We calculated the formation energy and volume per atom of 12 crystals that contain platinum with rev-vdW-DF2, using CP2K 2026.2. The results are collected in the table. Mind that the mean atomic mass is not calculated here. It is fixed by the chemical formula.

```
crystal      structure  mean atomic mass (u)  formation energy (eV/atom)  volume per atom (Å³)
Pt2SiSn         Pmn2_1                134.24                      -0.467                 17.88
TaPtSe4           C2/m                115.32                      -0.480                 22.89
Pt4TeSe4S3          Pm                110.00                      -0.171                 21.54
Cs2Pt3Se4         Fmmm                129.66                      -0.659                 29.37
PdPt3Si3Ge          Pm                106.07                      -0.545                 15.71
HfPtSe4           C2/m                114.91                      -0.810                 23.71
Pt2Si           I4/mmm                139.41                      -0.607                 15.70
PtSnSe2S2           Cm                 89.31                      -0.415                 22.88
Pt4Se7S           P3m1                113.76                      -0.377                 20.85
Hf5Pt3Si8           Pm                106.40                      -0.631                 16.46
ZnPt3       Cu3Au type                162.66                      -0.310                 15.01
PtSn3Se8          C2/m                 98.58                      -0.317                 25.53
```

The formation energy does not follow the volume per atom in any clear way here. Of the crystals in the table, Pt4TeSe4S3 has the highest formation energy (-0.171 eV/atom) and HfPtSe4 the lowest (-0.810 eV/atom).